### Table of minimum optical phonon frequency, lattice parameter a and formation energy: crystals of space group Pmm2

This table holds calculated minimum optical phonon frequency, lattice parameter a and formation energy for 9 crystals of space group Pmm2. The method was r2SCAN, and the program was GPAW 26.7.0.

\begin{tabular}{lrrr}
\hline
crystal & min. optical phonon at Γ (cm⁻¹) & a (Å) & formation energy (eV/atom) \\
\hline
ScCuTeS & 81.47 & 4.0363 & -1.116 \\
MgMnTeSe & 63.62 & 4.3609 & -0.996 \\
BaPbPBr & -37.20 & 4.2691 & -0.971 \\
InCuSeS & 55.85 & 4.0143 & -0.603 \\
ZnSnAsP & 71.95 & 4.0698 & -0.270 \\
TaCd2SbAs4 & 30.41 & 4.2169 & -0.029 \\
Si11Ge & 98.13 & 3.8668 & 0.007 \\
Si3Ge5 & 86.75 & 3.9529 & 0.013 \\
SiGe & 77.40 & 3.9360 & 0.014 \\
\hline
\end{tabular}

Minimum optical phonon frequency ranges from −37.20 cm⁻¹ for BaPbPBr to 98.13 cm⁻¹ for Si11Ge. Crystals with a larger lattice parameter a mostly have a lower minimum optical phonon frequency. MgMnTeSe and TaCd2SbAs4 go against this tendency. The lattice parameter a of MgMnTeSe is 4.3609 Å and that of TaCd2SbAs4 is 4.2169 Å, but the minimum optical phonon frequency of MgMnTeSe, 63.62 cm⁻¹, is higher than that of TaCd2SbAs4, 30.41 cm⁻¹. ZnSnAsP and InCuSeS are also an exception: ZnSnAsP has the larger lattice parameter a (4.0698 Å against 4.0143 Å), yet its minimum optical phonon frequency is higher (71.95 cm⁻¹ against 55.85 cm⁻¹). Averaged over the 3 crystals that contain germanium, the minimum optical phonon frequency is 87.43 cm⁻¹, against 44.35 cm⁻¹ for the rest.

As usual, negative values in the phonon table mark imaginary frequencies, so the structure is not stable in its present form.